**Results for crystals that contain tungsten: density, density of states near the Fermi level, formation energy and volume per atom**

For 12 crystals that contain tungsten, the density, density of states near the Fermi level, formation energy and volume per atom were calculated with PBE using CP2K 2026.2. The results are tabulated below.

<table>
<tr><th>crystal</th><th>density (g/cm³)</th><th>DOS within 0.2 eV of the Fermi level (states/eV per atom)</th><th>formation energy (eV/atom)</th><th>volume per atom (Å³)</th></tr>
<tr><td>Ta2W (I4/mmm)</td><td>17.40</td><td>0.9</td><td>-0.0714</td><td>17.4</td></tr>
<tr><td>W4BS (I-4m2)</td><td>15.11</td><td>0.6</td><td>0.3997</td><td>14.3</td></tr>
<tr><td>W4BTe (I-4m2)</td><td>13.75</td><td>1.0</td><td>1.2540</td><td>17.6</td></tr>
<tr><td>WC (zinc blende)</td><td>12.61</td><td>0.5</td><td>0.4369</td><td>12.9</td></tr>
<tr><td>ZrWGe2 (Immm)</td><td>9.86</td><td>0.5</td><td>-0.0543</td><td>17.7</td></tr>
<tr><td>VWGe4 (P4/mmm)</td><td>9.52</td><td>0.4</td><td>0.0065</td><td>15.3</td></tr>
<tr><td>WMoSi2Ge2 (Cmmm)</td><td>9.13</td><td>0.2</td><td>-0.1447</td><td>14.6</td></tr>
<tr><td>RuWO4 (Cmmm)</td><td>8.71</td><td>0.5</td><td>-1.5419</td><td>11.1</td></tr>
<tr><td>AlWCO (P3m1)</td><td>8.41</td><td>0.4</td><td>-0.6619</td><td>11.8</td></tr>
<tr><td>ZrTiW2Si4 (Pmm2)</td><td>8.12</td><td>0.5</td><td>-0.2176</td><td>15.8</td></tr>
<tr><td>TiWSi2Ge2 (C2)</td><td>7.98</td><td>0.4</td><td>-0.2016</td><td>15.0</td></tr>
<tr><td>FeWB8 (C2/m)</td><td>6.79</td><td>0.1</td><td>-0.1006</td><td>8.0</td></tr>
</table>

Where the density was higher, the formation energy was usually higher too. RuWO4 and FeWB8 went against this tendency. RuWO4 had the higher density (8.71 g/cm³ against 6.79 g/cm³), yet its formation energy (-1.5419 eV/atom) was lower than that of FeWB8 (-0.1006 eV/atom). The highest formation energy in the table belonged to W4BTe (1.2540 eV/atom), the lowest to RuWO4 (-1.5419 eV/atom). For the 3 entries that contain boron, the mean formation energy came to 0.5177 eV/atom. For the others it came to -0.2722 eV/atom.